## Computed maximum atomic spin moment and maximum gap near the Fermi level for point defects in crystals that contain oxygen

Calculations with r2SCAN+D4 in VASP 6.6.1 have now been completed for 8 point defects in crystals that contain oxygen, and the table presents the resulting maximum atomic spin moment and maximum gap near the Fermi level. Structural relaxation had been carried out in advance with PBEsol, and the resulting geometries were used as given.

```
crystal,crystal structure,defect,max. spin moment of an atom (μB),max. gap near the Fermi level (eV)
LiAlO2,R-3m,"F interstitial, −0.75% biaxial strain in the (0001) plane, cell of 29 atoms",0.460,5.187
Mg4Zn3O7,R-3m,11.1% Au,0.469,0.833
Al3NO3,R-3m,"N vacancy, cell of 55 atoms",0.183,2.787
AlBiO3,R3c,"Al vacancy, cell of 39 atoms",0.065,2.925
MgO,rock salt,"As-doped, cell of 32 atoms",0.330,3.412
SiO2,Ima2,4.17% N,0.575,3.810
MgZnO2,P4/mmm,"Cu-doped, −1.5% biaxial strain in the (001) plane, cell of 32 atoms",0.630,0.769
Mg3Zn4O7,R3m,"Zn vacancy (site 1 of 4), cell of 41 atoms",0.364,1.762
```

Within this set of crystals, the maximum gap near the Fermi level gives no reliable indication of the maximum atomic spin moment.